For 7 crystals that contain selenium we have calculated the effective hole mass, effective electron mass and band gap with r2SCAN, using VASP 6.6.1, and the results are collected in the following table. The crystal structures had been relaxed beforehand with another method, rVV10. Unlike the other columns, the mean atomic mass is not calculated but follows from the formula alone.

| crystal | structure | hole mass (mₑ) | mean atomic mass (u) | electron mass (mₑ) | band gap (eV) |
|---|---|---|---|---|---|
| Pb4TeSeS2 | Pm | 0.2 | 137.44 | 0.293 | 0.63 |
| Ge4Se3S | Pm | 0.7 | 69.94 | 0.296 | 1.21 |
| Ge2SnPbSe4 | Pm | 0.4 | 98.38 | 0.372 | 0.96 |
| Sn4TeSeS2 | Pm | 0.5 | 93.19 | 0.381 | 0.73 |
| W2Te3Se | P-3m1 | 0.6 | 138.24 | 0.529 | 0.45 |
| ScGeSnSbSe2S3 | P3m1 | 1.1 | 68.02 | 0.670 | 0.70 |
| Sc3GeSbSe7 | P3m1 | 1.1 | 73.50 | 1.455 | 1.07 |

The effective electron mass tends to follow the effective hole mass. Crystals whose effective hole mass is larger mostly show a larger effective electron mass, though not in every case. One departure from the rule is found in Ge4Se3S, whose effective hole mass of 0.7 mₑ is larger than the 0.5 mₑ of Sn4TeSeS2, while its effective electron mass of 0.296 mₑ is smaller than the 0.381 mₑ of Sn4TeSeS2.